**Crystals that contain tantalum: calculated maximum atomic spin moment and density of states near the Fermi level**

Listed below are the maximum atomic spin moment and density of states near the Fermi level of 7 crystals that contain tantalum, as calculated using PBEsol and the GPAW 26.7.0 code.

| crystal | max. spin moment of an atom (μB) | DOS within 0.2 eV of the Fermi level (states/eV per atom) |
|---|---|---|
| TaCrN2 (I4mm) | 1.732 | 0.616 |
| Ta2MnFe (P4/mmm) | 0.940 | 0.657 |
| TaMnGe4 (C2/m) | 1.353 | 0.396 |
| TaFeGe2O6 (P4/mmm) | 2.167 | 0.434 |
| TaCrS4 (Cmmm) | 2.265 | 0.417 |
| TaCrTe4 (Cmmm) | 2.436 | 0.590 |
| TaCrSe4 (Cmmm) | 2.421 | 0.444 |

A comparison of the density of states near the Fermi level with the maximum atomic spin moment reveals no clear trend for the crystals listed. The mean maximum atomic spin moment is 2.213 μB for the 4 crystals that contain chromium and 1.487 μB for the rest of the set. Of all entries, TaCrTe4 shows the largest maximum atomic spin moment, 2.436 μB, and Ta2MnFe the smallest, 0.940 μB.